Table of gap between filled and empty levels and maximum atomic spin moment for point defects in crystals that contain oxygen

For 6 point defects in crystals that contain oxygen, the gap between filled and empty levels and maximum atomic spin moment were calculated with PBE0@PBE using GPAW, and the results are collected below. The structures had been relaxed with LDA before these calculations.

```
crystal    crystal structure                                      defect  gap between filled and empty levels (eV)  max. spin moment of an atom (μB)
ZrSiGe2O8               C2/m                  Bi-doped, cell of 48 atoms                                       1.7                             0.228
Mg2NbAlO6                 R3                  Ge-doped, cell of 40 atoms                                       1.5                             0.197
Si3GeO8                   C2  Si vacancy (site 2 of 2), cell of 23 atoms                                       3.2                             0.567
Si2CO6                    C2            H interstitial, cell of 37 atoms                                       4.4                             0.280
YClO                  P4/nmm                Cl vacancy, cell of 23 atoms                                       1.6                             0.036
SiO2                  rutile                                     6.25% N                                       3.4                             0.282
```

The maximum atomic spin moment is usually larger where the gap between filled and empty levels is larger. The H interstitial in Si2CO6 runs against this trend: its gap between filled and empty levels is larger than that of the Si vacancy in Si3GeO8 (4.4 eV against 3.2 eV), yet its maximum atomic spin moment is smaller (0.280 μB against 0.567 μB). The maximum atomic spin moment is largest for the Si vacancy in Si3GeO8, at 0.567 μB, and smallest for the Cl vacancy in YClO, at 0.036 μB.